The rows hold 15 crystals that contain lead. Their effective hole mass, minimum direct gap and effective electron mass are calculated values, obtained with GLLB-SC in GPAW. All crystal structures had been relaxed with PBE before these calculations. Mean atomic mass comes from the formula alone, not from the calculations.

| crystal | structure | mean atomic mass (u) | hole mass (mₑ) | minimum direct gap (eV) | electron mass (mₑ) |
|---|---|---|---|---|---|
| CdPbTeSe | Pmm2 | 131.55 | 0.61 | 2.00 | 0.3 |
| CaTi2PbO6 | P4mm | 43.90 | 0.94 | 4.63 | 1.2 |
| ScPb2SbO6 | Imm2 | 67.71 | 0.84 | 4.99 | 0.4 |
| Zn3Pb3TeSe3S2 | P31m | 103.86 | 0.72 | 2.15 | 0.5 |
| Cs2GePbI6 | P4/mmm | 130.71 | 0.15 | 1.57 | 0.2 |
| PbZrO3 | I4/mcm | 69.28 | 0.88 | 4.31 | 0.4 |
| PbSe | rock salt | 143.09 | 0.16 | 1.10 | 0.2 |
| SnPbCl4 | R-3m | 77.95 | 1.92 | 5.26 | 0.6 |
| CaPbTe2 | P4/mmm | 125.62 | 0.16 | 1.81 | 0.2 |
| ZnPbSeS | P3m1 | 95.90 | 0.84 | 2.21 | 0.9 |
| MgPb2SeS2 | Imm2 | 96.97 | 0.37 | 1.97 | 0.3 |
| Cs2BaPbCl6 | P4/mmm | 82.30 | 0.44 | 4.75 | 0.4 |
| HfGePb2N4 | Cm | 90.19 | 0.99 | 3.78 | 0.6 |
| PbCl2 | rutile | 92.70 | 1.26 | 5.34 | 0.7 |
| KPbCO3F | P-6m2 | 46.47 | 0.80 | 6.35 | 0.8 |

Of the crystals, 4 contain oxygen. Their mean effective electron mass is 0.7 mₑ, against 0.4 mₑ for the others. Effective hole mass and effective electron mass go together, as a rule. A larger effective hole mass mostly comes with a larger effective electron mass. SnPbCl4 and ZnPbSeS go against this. SnPbCl4 has the larger effective hole mass (1.92 mₑ against 0.84 mₑ) but the smaller effective electron mass (0.6 mₑ against 0.9 mₑ).